## Crystals of space group Cmmm: bulk modulus and lattice parameter a

For 11 crystals of space group Cmmm, the table gives the bulk modulus and lattice parameter a as calculated with SevenNet-l3i5+D3(BJ) in SevenNet.

```
crystal	bulk modulus (GPa)	a (Å)
SiGeO4	258.03	6.0706
TiSiO4	233.90	6.2449
HfGeO4	219.42	6.5275
SiGeSn2O8	215.51	6.3992
ZrGeO4	213.49	6.5836
ZrHfO4	210.31	6.8899
ScTaO4	203.18	6.6896
GeSnO4	201.94	6.4912
Sc2TaNbO8	198.72	6.6933
GePbO4	154.89	6.6469
RbHf2AlS4O2	92.22	8.1002
```

The data show a broad trend in which the bulk modulus is lower where the lattice parameter a is larger. ZrHfO4 departs from this trend: its lattice parameter a is larger than that of GePbO4 (6.8899 Å against 6.6469 Å), yet its bulk modulus is higher (210.31 GPa against 154.89 GPa). The comparison of ZrGeO4 with GeSnO4 yields another exception. Here ZrGeO4 shows the larger lattice parameter a, 6.5836 Å against 6.4912 Å, and nonetheless its bulk modulus is higher, 213.49 GPa against 201.94 GPa. The highest bulk modulus belongs to SiGeO4, with 258.03 GPa. At the other end, the bulk modulus of RbHf2AlS4O2 is lowest, with 92.22 GPa. Crystals that contain silicon, 3 in number, reach a mean bulk modulus of 235.81 GPa, while the others reach 186.77 GPa.